The effective electron mass, effective hole mass and minimum direct gap in this table belong to 7 crystals that contain silicon and result from calculations with TASK in GPAW. The crystal structures were relaxed with r2SCAN before these calculations.

| crystal | electron mass (mₑ) | hole mass (mₑ) | minimum direct gap (eV) |
|---|---|---|---|
| ScNbSi2O8 (I-4m2) | 2.44 | 2.647 | 3.9 |
| NbAlSi2O8 (I-4m2) | 1.87 | 2.051 | 4.4 |
| SnSiO4 (P2_1/c) | 0.36 | 1.262 | 3.9 |
| SiGe3O8 (Cmmm) | 0.34 | 1.296 | 3.9 |
| SiGeSn2O8 (Cmm2) | 0.30 | 1.435 | 3.2 |
| GaAuSiSe4 (I-4) | 0.21 | 1.426 | 2.2 |
| Sr3SiO (Pm-3m) | 0.13 | 0.141 | 0.7 |

NbAlSi2O8 has the largest minimum direct gap in the table, 4.4 eV, and Sr3SiO has the smallest, 0.7 eV. As the effective electron mass rises, the minimum direct gap tends to rise too. The tendency breaks for ScNbSi2O8 and NbAlSi2O8. With 2.44 mₑ against 1.87 mₑ, the effective electron mass of ScNbSi2O8 is larger, yet its minimum direct gap (3.9 eV) is smaller than that of NbAlSi2O8 (4.4 eV).